## Computed band gap, electron affinity and ionisation energy of selected films with (010) faces

This table covers 15 films with (010) faces. For each of them it gives the band gap, electron affinity and ionisation energy. The values come from HSE06@PBE calculations run in GPAW. Structures were not relaxed in this step. They had been relaxed beforehand with PBEsol.

| crystal | crystal structure | film | band gap (eV) | electron affinity (eV) | ionisation energy (eV) |
|---|---|---|---|---|---|
| CaF2(010) | Pnma | 5.3 Å | 9.00 | 1.260 | 10.258 |
| SiO2(010) | Pna2_1 | 7.0 Å | 5.54 | 3.836 | 9.374 |
| SnSiO4(010) | Pc | 10.7 Å | 4.51 | 4.800 | 9.312 |
| ZrHfO4(010) | P2_1/m | 3.4 Å | 6.29 | 2.146 | 8.439 |
| SiGeN2O(010) | Cc | 8.5 Å | 3.77 | 3.707 | 7.475 |
| LiC(010) | Immm | 7.2 Å | 3.90 | 3.215 | 7.120 |
| YTlBr4(010) | Cmmm | 20.9 Å | 4.06 | 2.991 | 7.046 |
| Nb2O5(010) | Pmmn | 12.9 Å | 3.09 | 3.872 | 6.963 |
| Mg3ZnO4(010) | C2/m | 6.0 Å | 3.22 | 2.939 | 6.159 |
| BaS2(010) | C2/c | 4.7 Å | 3.07 | 2.788 | 5.863 |
| SnS(010) | Pnma | 8.0 Å | 1.67 | 3.825 | 5.495 |
| AlGaInAs3(010) | Imm2 | 8.2 Å | 1.62 | 3.750 | 5.375 |
| Ga5SbAs4(010) | Cm | 8.2 Å | 1.50 | 3.711 | 5.213 |
| Ge2TeS(010) | Cm | 9.9 Å | 0.95 | 3.958 | 4.912 |
| BaGa2As2(010) | P2_1/c | 4.9 Å | 0.97 | 2.728 | 3.699 |

CaF2(010) has the largest band gap of the table, 9.00 eV. Ge2TeS(010) has the smallest, 0.95 eV. Where the ionisation energy is higher, the band gap is mostly larger too. Compare SiGeN2O(010) with YTlBr4(010). SiGeN2O(010) has the higher ionisation energy of the two, 7.475 eV against 7.046 eV. Its band gap is still smaller, 3.77 eV against 4.06 eV. This pair is an exception. The 3 crystals that contain arsenic have a mean band gap of 1.36 eV. The others have a mean of 4.09 eV.